## Elastic constant C33, elastic constant C44 and density of crystals of three elements

The table below lists the elastic constant C33, elastic constant C44 and density of 15 crystals of three elements, calculated with PET-OMat-S in UPET.

| crystal | structure | C33 (GPa) | C44 (GPa) | density (g/cm³) |
|---|---|---|---|---|
| Fe3PdIr3 | R3 | 351.4 | 78 | 14.82 |
| TaCu2Ru | P4/mmm | 239.8 | 102 | 12.23 |
| PdWSi | P-62m | 297.8 | 133 | 12.11 |
| TiTa2Mo3 | P4/mmm | 287.7 | 12 | 11.68 |
| Mn9Ni2Pt | P4/mmm | 220.9 | 130 | 9.42 |
| CoCu2Ag | P3m1 | 212.9 | 37 | 9.22 |
| Fe2CoNi5 | P4/mmm | 262.8 | 133 | 8.76 |
| CoCuSn2 | P-6m2 | 138.7 | 54 | 8.22 |
| V5C2N3 | R-3m | 468.8 | 176 | 6.00 |
| Zn2CdTe3 | P6_3mc | 77.2 | 16 | 5.46 |
| Ni2PBr | P-4m2 | 169.3 | 6 | 5.41 |
| Al2InSb3 | P3m1 | 86.9 | 21 | 4.59 |
| ScGe3B3 | R3m | 220.1 | 19 | 4.14 |
| LiInS2 | R3m | 45.3 | 11 | 3.29 |
| Si8GeC | R3m | 207.6 | 56 | 2.76 |

Fe3PdIr3 has the highest density in the table, at 14.82 g/cm³, and Si8GeC the lowest, at 2.76 g/cm³. The elastic constant C33 mostly rises along with the density. TaCu2Ru and V5C2N3 go against this: TaCu2Ru has a density of 12.23 g/cm³ and V5C2N3 one of 6.00 g/cm³, but the elastic constant C33 is 239.8 GPa for TaCu2Ru and 468.8 GPa for V5C2N3, so that of TaCu2Ru is lower.